**Net spin moment per atom and density of states near the Fermi level of films that contain nickel**

Calculations with PBE in FLEUR yielded the net spin moment per atom and density of states near the Fermi level of 19 films that contain nickel, which are listed below.

```
crystal          crystal structure                     film  net moment per atom (μB)  DOS within 0.2 eV of the Fermi level (states/eV per atom)
Fe4Ni(001)                  I4/mmm                    7.1 Å                       2.4                                                       1.29
Fe2CoNi(110)                  Pmmm                    4.1 Å                       2.1                                                       1.03
FeNi(110)                        –   9 Å, Fe at the surface                       1.7                                                       0.92
MnNi3(111)              Cu3Au type                    6.2 Å                       1.4                                                       1.23
FeNi2(110)                  I4/mmm                    7.1 Å                       1.4                                                       1.09
FeCo2Ni2Pd(001)                  –  12 Å, Pd at the surface                       1.3                                                       1.04
FeNi3(111)              Cu3Au type                    4.1 Å                       1.2                                                       1.19
Fe3Ni5Cu2(110)                   –   9 Å, Cu at the surface                       1.2                                                       0.85
Fe2Ni3Pd3(111)                   –   8 Å, Pd at the surface                       1.1                                                       0.76
ZnFeNi2(110)                     –   8 Å, Fe at the surface                       1.0                                                       0.69
CoNi3PtRu(100)                   –  13 Å, Ru at the surface                       0.8                                                       1.39
CoNi3Pt2(100)                    –  13 Å, Pt at the surface                       0.8                                                       1.39
Al5Fe2Ni7(110)                   –  14 Å, Fe at the surface                       0.5                                                       0.65
NiPdPt2(100)                     –   9 Å, Ni at the surface                       0.5                                                       1.81
Ni2MoSi3(111)                    –  13 Å, Mo at the surface                       0.4                                                       0.48
Co2Ni3H5(001)                    –   9 Å, Co at the surface                       0.3                                                       0.79
NiIr2(0001)              CdI2 type                   12.8 Å                       0.2                                                       1.46
NiAu(110)                   P4/mmm                   10.4 Å                       0.2                                                       1.40
Al3Ni5W2(110)                    –   10 Å, W at the surface                       0.1                                                       0.87
```

We find no systematic dependence of the density of states near the Fermi level on the net spin moment per atom among these crystals. Those 3 crystals that contain platinum show a mean density of states near the Fermi level of 1.53 states/eV per atom, whereas the others show 0.98 states/eV per atom.